## Bulk modulus and mean nearest-neighbour distance across crystals of space group P3m1

Using the unnamed code with PBE, we computed the bulk modulus and mean nearest-neighbour distance of 17 crystals of space group P3m1. The table summarizes the results.

```json
[
  {"crystal": "KNaPb7", "bulk modulus (GPa)": 22.69, "mean nearest-neighbour distance (Å)": 3.4140},
  {"crystal": "SiSn7", "bulk modulus (GPa)": 39.17, "mean nearest-neighbour distance (Å)": 2.7781},
  {"crystal": "TiAlCu", "bulk modulus (GPa)": 105.65, "mean nearest-neighbour distance (Å)": 2.6870},
  {"crystal": "CsAu3PCl", "bulk modulus (GPa)": 10.55, "mean nearest-neighbour distance (Å)": 2.5917},
  {"crystal": "AlGa2Sb2As", "bulk modulus (GPa)": 50.30, "mean nearest-neighbour distance (Å)": 2.5862},
  {"crystal": "Ga2InSbAs2", "bulk modulus (GPa)": 49.73, "mean nearest-neighbour distance (Å)": 2.5705},
  {"crystal": "AlIn2AsP2", "bulk modulus (GPa)": 61.51, "mean nearest-neighbour distance (Å)": 2.4991},
  {"crystal": "Al3NiPt", "bulk modulus (GPa)": 140.39, "mean nearest-neighbour distance (Å)": 2.4896},
  {"crystal": "SiGe7", "bulk modulus (GPa)": 61.20, "mean nearest-neighbour distance (Å)": 2.4614},
  {"crystal": "RbTlSnF6", "bulk modulus (GPa)": 18.94, "mean nearest-neighbour distance (Å)": 2.2369},
  {"crystal": "NbMoN2", "bulk modulus (GPa)": 327.45, "mean nearest-neighbour distance (Å)": 2.1861},
  {"crystal": "MgSnN2", "bulk modulus (GPa)": 113.17, "mean nearest-neighbour distance (Å)": 2.0650},
  {"crystal": "MgZn2Cd3O6", "bulk modulus (GPa)": 102.26, "mean nearest-neighbour distance (Å)": 2.0447},
  {"crystal": "Si3GeSnC3", "bulk modulus (GPa)": 129.06, "mean nearest-neighbour distance (Å)": 2.0023},
  {"crystal": "Ga2CO", "bulk modulus (GPa)": 128.81, "mean nearest-neighbour distance (Å)": 1.9896},
  {"crystal": "Si2C", "bulk modulus (GPa)": 133.20, "mean nearest-neighbour distance (Å)": 1.9700},
  {"crystal": "TiSiC2", "bulk modulus (GPa)": 181.71, "mean nearest-neighbour distance (Å)": 1.9464}
]
```

Crystals with a higher bulk modulus tend to have a smaller mean nearest-neighbour distance. Compare TiAlCu and RbTlSnF6: TiAlCu has the higher bulk modulus, 105.65 GPa against 18.94 GPa, yet its mean nearest-neighbour distance of 2.6870 Å is larger than the 2.2369 Å found for RbTlSnF6. Of all entries, KNaPb7 has the largest mean nearest-neighbour distance, at 3.4140 Å, and TiSiC2 the smallest, at 1.9464 Å.